For 12 point defects in crystals that contain germanium, the table gives the maximum gap near the Fermi level and maximum shift of a host atom as calculated with PBEsol using the unnamed code.

| crystal | crystal structure | defect | max. gap near the Fermi level (eV) | max. shift of a host atom (Å) |
|---|---|---|---|---|
| Si5GeN8 | R-3m | N interstitial, cell of 29 atoms | 0.41 | 0.504 |
| SiGe | R-3m | Si interstitial, cell of 65 atoms | 0.22 | 0.112 |
| MgAg2GeTe4 | I-42m | Mg-on-Ag antisite, cell of 32 atoms | 0.37 | 0.085 |
| Ca2GeO4 | P2_1/c | Ge-on-Ca antisite (site 2 of 2), cell of 28 atoms | 3.14 | 0.452 |
| TiPtGe | R3m | O interstitial, −0.5% biaxial strain in the (111) plane, cell of 25 atoms | 0.62 | 0.490 |
| Ge2SeS | – | Ge vacancy (next to 2 S and 1 Se), sheet, cell of 35 atoms | 0.96 | 0.298 |
| GeSnO4 | Cmmm | Li interstitial, cell of 25 atoms | 1.19 | 0.204 |
| HfGeO4 | I4_1/a | Hf-on-Ge antisite, cell of 24 atoms | 4.32 | 0.180 |
| Hf2SiGeO8 | I-4m2 | O interstitial, cell of 49 atoms | 4.09 | 0.743 |
| GeO2 | P3_121 | Ge vacancy, cell of 26 atoms | 1.66 | 0.624 |
| Si3GeO8 | Immm | Ge-on-Si antisite (site 2 of 2), cell of 48 atoms | 3.78 | 0.080 |
| ZrGeO4 | P4/nbm | Zr interstitial, cell of 25 atoms | 2.06 | 2.722 |

No clear link between the maximum gap near the Fermi level and the maximum shift of a host atom appears in these data. Averaged over the 7 crystals that contain oxygen, the maximum gap near the Fermi level is 2.89 eV, against 0.52 eV for the rest. The Hf-on-Ge antisite in HfGeO4 has the largest maximum gap near the Fermi level in the table (4.32 eV). The smallest belongs to the Si interstitial in SiGe (0.22 eV).